Below are the formation energy, net spin moment per atom, density and volume per atom of 7 crystals that contain tungsten. All values were calculated with LDA in the unnamed plane-wave code.

| crystal | formation energy (eV/atom) | net moment per atom (μB) | density (g/cm³) | volume per atom (Å³) |
|---|---|---|---|---|
| Nb2VWO8 (P2/m) | -2.68 | 0.122 | 7.05 | 10.8 |
| TaNbVWO8 (Pm) | -2.70 | 0.124 | 8.17 | 10.8 |
| Ta2VWO8 (P2/m) | -2.71 | 0.141 | 9.28 | 10.8 |
| TiNbVWO8 (Cm) | -2.74 | 0.123 | 5.84 | 11.9 |
| Co7W3Mo3 (R3m) | -0.12 | 0.065 | 13.29 | 12.0 |
| ReW2MoS8 (P-6m2) | -0.90 | 0.000 | 7.40 | 16.9 |
| TaReW2S8 (P-6m2) | -0.93 | 0.000 | 7.92 | 17.3 |

The formation energy ranges from -2.74 eV/atom for TiNbVWO8 to -0.12 eV/atom for Co7W3Mo3. The formation energy and the net spin moment per atom tend to move in opposite directions: a higher formation energy usually goes with a smaller net spin moment per atom. Compared with TaReW2S8, Co7W3Mo3 has a higher formation energy (-0.12 eV/atom against -0.93 eV/atom) but a larger net spin moment per atom (0.065 μB against 0.000 μB), which runs against the trend.

The densities from LDA are usually slightly too high, because the volumes it gives are slightly smaller than measured.